## Computed values for crystals of four elements: formation energy, mean nearest-neighbour distance and density

Below, the formation energy, mean nearest-neighbour distance and density of 12 crystals of four elements are shown. These values were obtained from LDA calculations in GPAW.

```
crystal             formation energy (eV/atom)  mean nearest-neighbour distance (Å)  density (g/cm³)
BaSrTi2O6 (Fm-3m)                        −3.50                                 2.11            5.806
Ba2ZrSnO6 (P4/mmm)                       −3.16                                 2.22            6.950
SrTi2PbO6 (I-42m)                        −3.07                                 2.08            6.957
Sr2NbPbO6 (P4/mmm)                       −2.61                                 2.18            6.745
Mg2SnPBr3 (P4/mmm)                       −1.02                                 2.75            4.290
Ta3Co3Si2Ge (P-6)                        −0.61                                 2.41           12.055
MgBe3Ge4P8 (C2)                          −0.26                                 2.21            3.387
Ga4SbAsP2 (Cm)                           −0.25                                 2.40            4.989
Al9CuAgIr (P4mm)                         −0.15                                 2.71            5.693
CuSiBiS (R3m)                            −0.09                                 2.30            6.311
TaSi3Ge2C2 (P3m1)                         0.15                                 2.05            6.293
Ta2GeSnC2 (P3m1)                          0.39                                 2.15            9.759
```

For these crystals, the mean nearest-neighbour distance cannot be told from the formation energy. No clear relation is found. The formation energy ranges from −3.50 eV/atom for BaSrTi2O6 to 0.39 eV/atom for Ta2GeSnC2.